**Formation energy and Fermi velocity of crystals of space group P-4m2**

We calculated the formation energy and Fermi velocity of 7 crystals of space group P-4m2. The method was PBE. The calculations ran in Quantum ESPRESSO. Note the difference between the columns. The mean atomic mass follows from the formula, not from the calculations.

| crystal | formation energy (eV/atom) | mean atomic mass (u) | mean Fermi velocity (×10⁵ m/s) |
|---|---|---|---|
| Cr2HF | -0.206 | 31 | 1.52 |
| Cu2NF | -0.145 | 40 | 3.39 |
| VSiC2 | 0.136 | 26 | 2.83 |
| TaSiC2 | 0.180 | 58 | 4.04 |
| Cu2NCl | 0.312 | 44 | 3.53 |
| HfSiGe2 | 0.377 | 88 | 3.19 |
| Cu2IN | 0.462 | 67 | 3.00 |

Crystals with a higher mean atomic mass mostly have a higher formation energy as well. Compare Cr2HF with VSiC2. Cr2HF has a mean atomic mass of 31 u, VSiC2 one of 26 u. Still, Cr2HF has a lower formation energy, with -0.206 eV/atom against 0.136 eV/atom.